Computed linear thermal expansion coefficient at 300 K, Young's modulus, bulk modulus and band gap of selected crystals that contain tellurium

The table below gives the linear thermal expansion coefficient at 300 K, Young's modulus, bulk modulus and band gap of 9 crystals that contain tellurium, calculated with PBEsol in Quantum ESPRESSO.

| crystal | structure | linear thermal expansion at 300 K (×10⁻⁶/K) | Young's modulus (GPa) | bulk modulus (GPa) | band gap (eV) |
|---|---|---|---|---|---|
| Rb6TeSe2 | Immm | 28.6 | 16.9 | 14.4 | 1.8 |
| Cd2TeS | P-4m2 | 4.7 | 40.6 | 50.0 | 0.4 |
| AlAgTe2 | I-42d | 5.2 | 46.9 | 50.4 | 1.1 |
| BaSrTe2 | P4/mmm | 15.2 | 49.0 | 33.8 | 1.5 |
| CaPbTe2 | P4/mmm | 22.4 | 60.2 | 42.7 | 0.9 |
| Ca2TeSe | P4/mmm | 16.5 | 72.2 | 45.3 | 1.5 |
| La2PTe | P4/mmm | 11.0 | 97.5 | 71.8 | 0.0 |
| RhTe | NiAs type | 11.1 | 109.6 | 146.2 | 0.0 |
| ZrTe | WC type | 8.2 | 155.9 | 106.7 | 0.0 |

The Young's modulus ranges from 16.9 GPa for Rb6TeSe2 to 155.9 GPa for ZrTe. Crystals with a higher Young's modulus tend to have a higher bulk modulus as well. One exception is BaSrTe2. Its Young's modulus of 49.0 GPa is higher than the 40.6 GPa of Cd2TeS, but its bulk modulus, 33.8 GPa, is lower than that of Cd2TeS, 50.0 GPa. CaPbTe2 and AlAgTe2 also run against the tendency: CaPbTe2 has the higher Young's modulus (60.2 GPa against 46.9 GPa), yet its bulk modulus is lower (42.7 GPa against 50.4 GPa).